This table lists the density and volume per atom of 11 crystals that contain tin, which I calculated with MS0 in VASP. The mean atomic mass follows from the chemical formula alone, so it is not a computed result. Not every crystal here is known to be makeable. The calculations do not settle this, and some of the structures exist only on paper.

\begin{tabular}{lrrr}
\hline
crystal & density (g/cm³) & mean atomic mass (u) & volume per atom (Å³) \\
\hline
TiSnO4 (I-4m2) & 5.0 & 38.4 & 12.7 \\
Co2Sn3Pb (Fmm2) & 10.3 & 113.5 & 18.2 \\
Si5Sn2C (Cmm2) & 4.0 & 48.7 & 20.4 \\
InAu2Sn (P-6m2) & 12.0 & 156.9 & 21.7 \\
Si5GeSn2 (Cmm2) & 3.9 & 56.3 & 23.7 \\
BeAg2SnSe4 (I-42m) & 5.6 & 82.4 & 24.3 \\
NaBeAgSnSe4 (I-4) & 4.7 & 71.8 & 25.3 \\
SiSnPb2P4 (I-4) & 5.6 & 85.6 & 25.3 \\
SiSnPb2Sb4 (I-4) & 7.9 & 131.0 & 27.4 \\
SiSnPb2As4 (I-4) & 6.4 & 107.6 & 27.8 \\
SnTe (R3m) & 6.5 & 123.2 & 31.5 \\
\hline
\end{tabular}

Of all the crystals here, InAu2Sn has the highest density (12.0 g/cm³) and Si5GeSn2 the lowest density (3.9 g/cm³). Crystals with a higher mean atomic mass mostly have a higher density as well.

Compare Si5GeSn2 with TiSnO4. With 56.3 u against 38.4 u, Si5GeSn2 has a higher mean atomic mass, yet its density of 3.9 g/cm³ is lower than the 5.0 g/cm³ of TiSnO4. The larger volume per atom of Si5GeSn2 explains why it is less dense than TiSnO4 despite its heavier atoms. It is 23.7 Å³, while that of TiSnO4 is 12.7 Å³. Because density is mean atomic mass divided by volume per atom, this is the whole reason. Replacing one element by the next one down its group raises the density each time: SiSnPb2P4 5.6 g/cm³, SiSnPb2As4 6.4 g/cm³, SiSnPb2Sb4 7.9 g/cm³.